Calculated minimum direct gap and electron affinity of films that contain nitrogen

In this section I turn to 17 films that contain nitrogen. Their minimum direct gap and electron affinity, as listed below, come from calculations with LAK that I carried out in VASP 6.6.1. The crystal structures used here had previously been relaxed with PBE.

| crystal | crystal structure | film | minimum direct gap (eV) | electron affinity (eV) |
|---|---|---|---|---|
| LiSi2N3(110) | Cmc2_1 | 13.8 Å | 4.500 | 1.48 |
| MgSiN2(010) | Pna2_1 | 6.5 Å | 3.464 | 2.52 |
| Y2Si3N4O3(100) | P-42_1m | 11.5 Å | 2.079 | 2.67 |
| AlN(10-10) | wurtzite | 10.8 Å | 3.201 | 2.79 |
| MgGeN2(100) | Pna2_1 | 13.9 Å | 1.797 | 3.31 |
| Al3PN2(100) | Imm2 | 10.0 Å | 2.482 | 3.33 |
| ScN(001) | rock salt | 18.0 Å | 0.478 | 3.40 |
| Si3N4(0001) | P6_3/m | 5.9 Å | 2.811 | 3.59 |
| Al2Ga3N5(110) | – | 8 Å, Al at the surface | 2.401 | 3.63 |
| In2PN(11-20) | P3m1 | 3.9 Å | 1.968 | 3.71 |
| AlB2N3(100) | Imm2 | 4.1 Å | 1.884 | 3.93 |
| B2PN(11-20) | R3m | 5.8 Å | 1.567 | 4.07 |
| GaN(110) | zinc blende | 8.0 Å | 1.978 | 4.13 |
| ScAl2InN4(11-20) | R-3m | 6.2 Å | 0.429 | 4.31 |
| NbNO(110) | I4_1md | 5.6 Å | 2.289 | 4.35 |
| Ga3In2N5(110) | – | 8 Å, In at the surface | 0.357 | 4.49 |
| InN(11-20) | wurtzite | 9.0 Å | 0.694 | 4.91 |

Looking down the table, I see that the crystals with a larger electron affinity mostly show a smaller minimum direct gap. A counterexample: NbNO(110) (electron affinity 4.35 eV, minimum direct gap 2.289 eV) and ScN(001) (electron affinity 3.40 eV, minimum direct gap 0.478 eV). The electron affinity of NbNO(110) is larger, yet its minimum direct gap is larger.